# Calculated maximum zone-centre phonon frequency without LO shift, density of states near the Fermi level and volume per atom of crystals of three elements

For 17 crystals of three elements, the maximum zone-centre phonon frequency without LO shift, density of states near the Fermi level and volume per atom were calculated with PBEsol. The calculations were run in the unnamed plane-wave code, and the results are collected in the table.

| crystal | max. phonon at Γ, no LO shift (cm⁻¹) | DOS within 0.2 eV of the Fermi level (states/eV per atom) | volume per atom (Å³) |
|---|---|---|---|
| Cu2PtRh (P4mm) | 250.44 | 1.2 | 12.877 |
| TaCo2Mo (Cmmm) | 263.26 | 0.9 | 13.057 |
| MgNi3C (Pm-3m) | 598.55 | 0.9 | 10.734 |
| AlNi2W (Heusler) | 309.90 | 0.6 | 12.508 |
| CuAgN (P6_3/mmc) | 512.52 | 0.6 | 12.488 |
| InPd2Sb (P-6m2) | 216.17 | 0.5 | 19.786 |
| TaAlCu2 (P4/mmm) | 295.47 | 0.5 | 13.609 |
| HfIrSi (P-62m) | 402.90 | 0.5 | 15.445 |
| Hf2TaN (Cmmm) | 672.97 | 0.4 | 15.857 |
| Al3Ru4Mo (I4/mmm) | 378.27 | 0.4 | 13.511 |
| ZrGeN2 (P4/mmm) | 457.26 | 0.4 | 11.813 |
| Hf3NbN4 (Cmmm) | 552.59 | 0.4 | 11.192 |
| Ti2GaC (R-3m) | 662.03 | 0.3 | 13.317 |
| LaIr3Ge2 (P6/mmm) | 272.27 | 0.3 | 17.409 |
| Hf2AlC (R-3m) | 612.21 | 0.3 | 16.259 |
| TiTaAl6 (P4/mmm) | 356.45 | 0.3 | 15.576 |
| MgZn2Cu (P4/mmm) | 234.66 | 0.2 | 14.566 |

When the maximum zone-centre phonon frequency without LO shift and the volume per atom are compared across the table, no consistent relation is found. A mean maximum zone-centre phonon frequency without LO shift of 624.26 cm⁻¹ is found for the 3 crystals that contain carbon, compared with 369.65 cm⁻¹ for the rest.